For 9 crystals that contain oxygen, the band gap, density of states near the Fermi level and volume per atom were calculated with PBEsol using Quantum ESPRESSO 7.5, and the results are given in the following table.

| crystal | band gap (eV) | DOS within 0.2 eV of the Fermi level (states/eV per atom) | volume per atom (Å³) |
|---|---|---|---|
| LiO (rock salt) | 0.0 | 1.2 | 8.0 |
| GaInO2 (R3m) | 0.0 | 0.1 | 16.0 |
| IrMoO5 (Amm2) | 0.0 | 0.3 | 12.9 |
| La2VPtO6 (P4/mmm) | 0.0 | 0.5 | 12.4 |
| BaVO3 (cubic perovskite) | 0.0 | 0.3 | 11.8 |
| LaCuO3 (R-3c) | 0.0 | 0.3 | 11.3 |
| TiNbO4 (Cmmm) | 0.0 | 0.6 | 11.0 |
| YFeO3 (P6_3/mmc) | 0.0 | 0.5 | 12.2 |
| Ti3GaO6 (R3) | 0.0 | 0.6 | 10.2 |

The density of states near the Fermi level and the volume per atom generally moved in opposite directions: a higher density of states near the Fermi level mostly went with a smaller volume per atom. Compared with LaCuO3, La2VPtO6 had a higher density of states near the Fermi level, 0.5 states/eV per atom against 0.3 states/eV per atom, and yet a larger volume per atom, 12.4 Å³ against 11.3 Å³, contrary to the tendency. The largest volume per atom in the table was that of GaInO2 (16.0 Å³), and the smallest was that of LiO (8.0 Å³). With PBEsol, band gaps generally come out smaller than those found by measurement.